Computed mean nearest-neighbour distance and estimated Vickers hardness for crystals of space group P3m1 that contain nitrogen

Below are 6 crystals of space group P3m1 that contain nitrogen, each with its mean nearest-neighbour distance and estimated Vickers hardness as calculated with PET-OMAD-S in UPET 0.3.1.

```
crystal    mean nearest-neighbour distance (Å)  estimated Vickers hardness (GPa)
GaInN2                                  1.9961                             10.12
AlGaIn4N6                               2.0439                              8.96
GaBN2                                   1.6529                             19.36
Ga3AlN4                                 1.9253                             15.76
In6AsPN4                                2.2446                              4.81
Ga2PN                                   2.0638                              8.42
```

The order by mean nearest-neighbour distance is the order by estimated Vickers hardness turned around, entry for entry. Of all entries, In6AsPN4 reaches the largest mean nearest-neighbour distance (2.2446 Å), while GaBN2 shows the smallest (1.6529 Å).